Results for crystals that contain titanium: density and volume per atom

This memo collects calculated density and volume per atom for 14 crystals that contain titanium. The calculations were run with MACE-MPA-0 in MACE 0.3.16. Unlike the other columns, the mean atomic mass comes from the formula alone, not from the calculations.

```
crystal               density (g/cm³)  mean atomic mass (u)  volume per atom (Å³)
Ba2Ca2Hf3TiO12 (P-4)             6.91                  56.5                 13.59
TiNb3 (P2/m)                     7.55                  81.6                 17.96
TiNbB2 (Amm2)                    6.10                  40.6                 11.05
NaLaTi2O6 (Cmmm)                 4.95                  35.4                 11.87
HfTiGe2 (Cmmm)                   8.85                  92.9                 17.44
Hf3Ti3C4 (P3m1)                  8.65                  72.7                 13.95
ZrTiN2 (Pmmn)                    6.31                  41.8                 11.00
Ti2NbN3 (P-3m1)                  6.41                  38.4                  9.96
Zr3TiO8 (P-4m2)                  5.45                  37.5                 11.42
Hf2TiSiO8 (Pm)                   6.77                  46.7                 11.46
TiCoGe2 (P4/mmm)                 7.53                  63.0                 13.89
Ti3Ga (P6_3/mmc)                 5.40                  53.3                 16.41
HfTiV2O8 (Immm)                  5.68                  38.0                 11.11
Ti2Co2NiSi4 (P3m1)               5.12                  42.7                 13.87
```

The mean atomic mass and the volume per atom mostly move in the same direction. A crystal with a higher mean atomic mass usually also has a larger volume per atom. One exception: ZrTiN2 has a higher mean atomic mass than NaLaTi2O6 (41.8 u against 35.4 u), while the volume per atom of ZrTiN2 is smaller (11.00 Å³ against 11.87 Å³). The largest volume per atom in the table belongs to TiNb3 (17.96 Å³), and the smallest belongs to Ti2NbN3 (9.96 Å³).